This memo reports band gap, mean nearest-neighbour distance and electron affinity for 10 films that contain zinc. All values come from r2SCAN calculations in VASP.

| crystal | crystal structure | film | band gap (eV) | mean nearest-neighbour distance (Å) | electron affinity (eV) |
|---|---|---|---|---|---|
| ZnSiO3(11-20) | R3m | 9.4 Å | 3.4 | 1.742 | 3.736 |
| ZnTe(110) | zinc blende | 4.4 Å | 2.7 | 2.567 | 2.898 |
| MgZn2Te3(11-20) | P3m1 | 8.7 Å | 2.5 | 2.630 | 3.144 |
| ZnSe(10-10) | wurtzite | 6.9 Å | 2.4 | 2.375 | 3.579 |
| Mg3ZnCd2Te6(010) | Cm | 6.8 Å | 2.3 | 2.717 | 3.314 |
| ZnAlSbTe(11-20) | R3m | 4.3 Å | 2.1 | 2.599 | 3.377 |
| ZnCd2Te2Se(010) | Imm2 | 4.4 Å | 1.9 | 2.607 | 3.575 |
| ZnSiP2(110) | I-42d | 3.8 Å | 1.7 | 2.190 | 4.317 |
| ZnCdO2(010) | Cm | 5.1 Å | 1.4 | 1.971 | 4.551 |
| ZnHgSe2(11-20) | R3m | 10.4 Å | 1.2 | 2.479 | 4.523 |

At 4.551 eV, the electron affinity of ZnCdO2(010) is the largest in the set. ZnTe(110) has the smallest, 2.898 eV. A larger mean nearest-neighbour distance usually goes with a smaller electron affinity in this set. Mg3ZnCd2Te6(010) and ZnTe(110) go the other way. Mg3ZnCd2Te6(010) has the larger mean nearest-neighbour distance, 2.717 Å against 2.567 Å, and still its electron affinity is larger, 3.314 eV against 2.898 eV. Averaged over the 5 crystals that contain tellurium, the electron affinity is 3.262 eV. The other crystals average 4.141 eV.